# Point defects in crystals that contain nitrogen: outward shift of the neighbours, density of states near the Fermi level, defect formation energy and maximum shift of a host atom

Here are outward shift of the neighbours, density of states near the Fermi level, defect formation energy and maximum shift of a host atom of 7 point defects in crystals that contain nitrogen. Every number comes from a PBEsol calculation in the unnamed plane-wave code.

```
crystal     crystal structure                                             defect  mean outward shift of neighbours (Å)  DOS within 0.4 eV of the Fermi level (states/eV per atom)  defect formation energy (eV)  max. shift of a host atom (Å)
ZrTiN2                 P4/mmm                       Zr vacancy, cell of 31 atoms                                 0.004                                                      0.388                           4.2                          0.112
HfTi2N3                 P-3m1                       Ti vacancy, cell of 23 atoms                                 0.075                                                      0.332                           3.7                          0.095
Hf2Ti2NbN5               Imm2          N vacancy (site 5 of 5), cell of 49 atoms                                 0.026                                                      0.398                           2.5                          0.094
ZrHfTi4N6                C2/m  Hf-on-Ti antisite (site 1 of 2), cell of 24 atoms                                 0.041                                                      0.362                           0.2                          0.046
Zr3Ti4N7                 C2/m  Zr-on-Ti antisite (site 1 of 2), cell of 42 atoms                                 0.058                                                      0.393                           0.0                          0.066
ScHf6N8                 Fm-3m                Sc-on-Hf antisite, cell of 30 atoms                                 0.017                                                      0.145                          −0.1                          0.029
Zr2CN                  P4/mmm                  N-on-C antisite, cell of 32 atoms                                 0.014                                                      0.260                          −1.9                          0.020
```

I see no consistent connection between density of states near the Fermi level and outward shift of the neighbours in these data. Defect energies are for neutral defects, with atoms exchanged with the pure elements.